For 19 point defects in crystals that contain aluminium, the table gives the distance to the site's neighbours and change in volume per atom, all calculated in the unnamed plane-wave code at the r2SCAN level.

| crystal | crystal structure | defect | mean distance to neighbours (Å) | change in volume (%) |
|---|---|---|---|---|
| AlCuSe2 | I-42d | Cd-doped, cell of 40 atoms | 2.6598 | 2.8 |
| AlGaO3 | R-3 | Hg-doped, cell of 40 atoms | 2.2251 | 2.9 |
| Al4Cu15 | P4/mmm | 3.33% Li | 2.5927 | 0.3 |
| Al2Cu | I4/mcm | 6.25% Nb | 2.6418 | 2.2 |
| Ga3AlN4 | Cm | Zn-doped, cell of 32 atoms | 1.9990 | 0.3 |
| Sc2AlN3 | P4/mmm | Se-doped, cell of 48 atoms | 2.4585 | 5.6 |
| AlPt3 | P4/mbm | Au-doped, cell of 32 atoms | 2.8486 | 0.5 |
| MgAl2O4 | spinel | S-doped, cell of 56 atoms | 2.2624 | 2.3 |
| AlGa7Pt4 | P-43m | Zn-doped, cell of 48 atoms | 2.6173 | 0.0 |
| AlP | NiAs type | Ge-doped, cell of 72 atoms | 2.5473 | 0.3 |
| Al10WMo | P312 | In-doped, cell of 48 atoms | 2.8449 | 1.1 |
| GaAlN2 | R-3m | 12.5% Ge | 2.1182 | 1.3 |
| AlNi | CsCl type | 12.5% Hf | 2.5779 | 5.0 |
| Al3Ir | P6_3/mmc | 16.7% Ga | 2.7577 | 0.3 |
| LiZrAlPd | F-43m | Mg-doped, cell of 32 atoms | 2.8027 | 1.3 |
| AlBiO3 | R3c | 12.5% Sb | 2.3688 | 0.5 |
| Al5Ga2Sb2As5 | R3m | Be-doped, cell of 42 atoms | 2.3768 | -1.4 |
| Sr3NbAl2O9 | P-3m1 | 16.7% La | 2.7164 | 0.0 |
| SrAl2GaSi | P-3m1 | In-doped, cell of 40 atoms | 2.7771 | 1.1 |

Knowing the change in volume per atom of a crystal here doesn't tell you much about its distance to the site's neighbours. The largest change in volume per atom in the table belongs to Se-doped Sc2AlN3, at 5.6 %, and the smallest change in volume per atom belongs to Be-doped Al5Ga2Sb2As5, at -1.4 %.